This update covers 10 crystals of three elements, with the minimum direct gap, mean nearest-neighbour distance, maximum zone-centre phonon frequency without LO shift and minimum optical phonon frequency of each calculated with PBEsol in VASP.

| crystal | structure | minimum direct gap (eV) | mean nearest-neighbour distance (Å) | max. phonon at Γ, no LO shift (cm⁻¹) | min. optical phonon at Γ (cm⁻¹) |
|---|---|---|---|---|---|
| TaIrSi | half-Heusler | 1.382 | 2.5539 | 289.21 | 202.24 |
| Li8ZrO6 | R-3 | 5.190 | 1.9289 | 667.55 | 194.15 |
| ZrSiO4 | I-4m2 | 3.482 | 1.8318 | 781.19 | 162.16 |
| ZnBe3O4 | Pm | 3.630 | 1.6773 | 871.50 | 159.24 |
| ScHO2 | Pmn2_1 | 4.469 | 1.4203 | 2640.50 | 156.64 |
| ScInN2 | Pmn2_1 | 1.592 | 2.1043 | 618.26 | 98.24 |
| BaCa3O4 | C2/m | 2.948 | 2.3810 | 464.73 | 95.30 |
| SrHCl | P6_3/mmc | 3.427 | 2.6023 | 1024.37 | 82.84 |
| Mg2SeS | R3m | 2.602 | 2.4777 | 338.88 | 65.25 |
| K3PCl6 | Fm-3m | 2.917 | 2.7069 | 289.17 | -64.90 |

On the whole, the maximum zone-centre phonon frequency without LO shift goes down as the mean nearest-neighbour distance goes up, although some crystals may not fit the trend. The trend does not hold for SrHCl compared with ScInN2. With 2.6023 Å against 2.1043 Å, SrHCl has the larger mean nearest-neighbour distance, but its maximum zone-centre phonon frequency without LO shift of 1024.37 cm⁻¹ is higher than that of ScInN2, which is 618.26 cm⁻¹. Where the table gives a negative frequency, the frequency is really imaginary, so that structure is not stable in the form shown.